## Calculated outward shift of the neighbours and defect formation energy of point defects in crystals that contain magnesium

Calculations with PBEsol in the unnamed code gave the outward shift of the neighbours and defect formation energy shown here. The set covers 10 point defects in crystals that contain magnesium.

| crystal | crystal structure | defect | mean outward shift of neighbours (Å) | defect formation energy (eV) |
|---|---|---|---|---|
| MgCoO2 | Pc | O vacancy (next to 3 Co and 1 Mg), cell of 31 atoms | -0.155 | 4.051 |
| Mg2Co3Ni3C2 | P-4m2 | Co-on-Mg antisite (next to 4 Co and 8 Ni), cell of 40 atoms | -0.100 | 1.966 |
| Mg2Zn3CdO6 | P3m1 | O vacancy (site 2 of 6), cell of 47 atoms | -0.019 | 3.986 |
| MgZr2PbS6 | Pmm2 | Zr vacancy, cell of 29 atoms | -0.019 | 4.538 |
| Mg2AlIn | P2/m | Al vacancy, cell of 31 atoms | 0.006 | 0.531 |
| MgSb2O6 | P4_2/mnm | O vacancy (site 1 of 2), cell of 35 atoms | 0.009 | 3.661 |
| Mg2BiSb3O12 | Cmm2 | O vacancy (site 2 of 6), cell of 35 atoms | 0.040 | 3.494 |
| MgAg2GeTe4 | I-42m | Mg-on-Ag antisite, cell of 32 atoms | 0.052 | -1.121 |
| MgTiO3 | – | Mg-on-Ti antisite, sheet, cell of 30 atoms | 0.100 | 6.878 |
| MgZn2O3 | I-4m2 | Mg vacancy, −2.4% biaxial strain in the (001) plane, cell of 29 atoms | 0.159 | 8.035 |

Of all entries, the Mg vacancy in MgZn2O3 shows the largest outward shift of the neighbours, 0.159 Å. At the other end is the O vacancy in MgCoO2, with -0.155 Å. The outward shift of the neighbours and the defect formation energy show no clear relation in this table. The defects are neutral. Their energies are for atoms exchanged with the pure elements.